Computed ionisation energy, electron affinity and minimum direct gap of selected films that contain aluminium

This table holds calculated ionisation energy, electron affinity and minimum direct gap for 11 films that contain aluminium. The calculations used HSEsol as implemented in VASP. Before these calculations, each structure was relaxed with r2SCAN.

```
crystal,crystal structure,film,ionisation energy (eV),electron affinity (eV),minimum direct gap (eV)
AlBN2(11-20),P3m1,8.6 Å,6.0,2.1,3.9
ScAl2InN4(11-20),P3m1,6.6 Å,5.6,3.0,2.6
AlGaSbAs(11-20),R3m,4.2 Å,5.7,3.5,2.2
AlGa4P5(11-20),R3m,3.8 Å,6.2,3.5,2.9
Al3AsPN(11-20),P3m1,3.7 Å,6.1,3.6,2.4
AlInAs2(11-20),P3m1,10.4 Å,5.6,3.8,1.9
AlIn2As3(100),I-4m2,8.4 Å,5.5,3.8,1.7
Al4GaSb5(11-20),R3m,8.7 Å,5.3,4.0,1.8
AlAs(110),zinc blende,10.0 Å,5.8,4.4,1.9
Al4InSb4P(100),I-4,14.4 Å,5.3,4.4,1.0
Al3As2P(11-20),P3m1,9.9 Å,6.0,4.4,1.7
```

The largest minimum direct gap belongs to AlBN2(11-20), at 3.9 eV. The smallest minimum direct gap belongs to Al4InSb4P(100), at 1.0 eV. A larger minimum direct gap mostly goes with a smaller electron affinity in this table. AlAs(110) runs against this: its minimum direct gap is larger than that of AlIn2As3(100) (1.9 eV against 1.7 eV), yet its electron affinity is larger (4.4 eV against 3.8 eV). Averaged over the 3 crystals that contain nitrogen, the minimum direct gap is 3.0 eV. Averaged over the others, it is 1.9 eV.